Here we look at 8 films that contain cerium. For each one the table gives maximum atomic spin moment and mean nearest-neighbour distance, calculated with PBE using VASP 6.6.1.

| crystal | crystal structure | film | max. spin moment of an atom (μB) | mean nearest-neighbour distance (Å) |
|---|---|---|---|---|
| CeCu2SiGe(100) | I4mm | 4.1 Å | 0.867 | 2.504 |
| CeRuPO(100) | P4/nmm | 8.0 Å | 0.570 | 2.275 |
| LaCe2Te3(001) | – | 10 Å, Ce at the surface | 1.122 | 3.144 |
| CePtSi2(001) | Cmcm | 4.2 Å | 0.719 | 2.590 |
| CeAl2Ga2(100) | I4/mmm | 4.2 Å | 0.939 | 2.725 |
| CeFeSi(100) | P4/nmm | 6.1 Å | 0.275 | 2.448 |
| CeFeNiSi(001) | Cmcm | 4.0 Å | 0.564 | 2.250 |
| CePdBi(110) | half-Heusler | 4.9 Å | 0.968 | 2.747 |

Sorting the rows by maximum atomic spin moment reveals a pattern. Crystals whose maximum atomic spin moment is larger tend to have a mean nearest-neighbour distance that is larger, though not in every case. CeCu2SiGe(100) and CePtSi2(001) go against this tendency. CeCu2SiGe(100) has the larger maximum atomic spin moment of the two (0.867 μB and 0.719 μB), but its mean nearest-neighbour distance of 2.504 Å is smaller than that of CePtSi2(001), which is 2.590 Å.